**Results for films with (110) faces: ionisation energy, minimum direct gap and electron affinity**

The table gives ionisation energy, minimum direct gap and electron affinity of 10 films with (110) faces. These are calculated values, obtained with HSE06 in VASP 6.6.1. Before these calculations, the structures were relaxed with r2SCAN.

```
crystal,crystal structure,film,ionisation energy (eV),minimum direct gap (eV),electron affinity (eV)
LaVO4(110),I4_1/amd,7.9 Å,8.114,4.4,3.69
Cs2PtH3F3(110),Fmm2,12.4 Å,6.332,3.9,2.44
InAgSe2(110),I-42d,6.4 Å,6.278,2.3,4.00
GaCuSe2(110),I-42d,7.9 Å,5.850,2.2,3.66
Al7As5P2(110),–,"14 Å, P at the surface",5.818,2.1,4.31
Ga2GeS(110),I-42d,7.9 Å,5.273,1.8,3.66
InAs(110),zinc blende,12.9 Å,5.231,1.2,4.03
ZnSnSb2(110),I-42d,8.9 Å,4.865,1.2,4.28
CdPb4Te5(110),I4/m,14.2 Å,4.861,1.4,3.63
YPtSb(110),half-Heusler,13.8 Å,3.759,0.2,3.56
```

There is no clear trend between the minimum direct gap and the electron affinity here. Al7As5P2(110) has the largest electron affinity in the table, at 4.31 eV. Cs2PtH3F3(110) has the smallest, at 2.44 eV.